**Computed Young's modulus and heat capacity at 300 K of selected crystals that contain titanium**

Below are the Young's modulus and heat capacity at 300 K of 10 crystals that contain titanium, each obtained from an r2SCAN calculation in VASP 6.6.1.

```
crystal      structure  Young's modulus (GPa)  isobaric heat capacity at 300 K (J/(K·mol of atoms))
ScTi              Pmma                     92                                                  24.4
TiAlN2          P4/mmm                    479                                                  17.9
TiS2             Fd-3m                     84                                                  22.7
TiN           P6_3/mmc                    276                                                  18.7
TiN        zinc blende                    241                                                  18.7
TiSi3O8           Pmmm                    450                                                  15.3
Ba2TiNbO6        Fm-3m                    268                                                  20.8
TiSi3O8           Cmmm                    460                                                  15.2
Ba2ZrTiO6        Fm-3m                    267                                                  20.9
Sc7Ti            P-6m2                     78                                                  25.0
```

The highest Young's modulus belongs to TiAlN2, at 479 GPa. The lowest Young's modulus belongs to Sc7Ti, at 78 GPa. Where the heat capacity at 300 K is higher, the Young's modulus is usually lower. Compare Ba2TiNbO6 and TiN (zinc blende): heat capacity at 300 K 20.8 J/(K·mol of atoms) against 18.7 J/(K·mol of atoms), Young's modulus 268 GPa against 241 GPa. Despite the higher heat capacity at 300 K, Ba2TiNbO6 has the higher Young's modulus. Of the listed crystals, 4 contain oxygen. Their mean Young's modulus is 361 GPa, against 208 GPa for the remainder.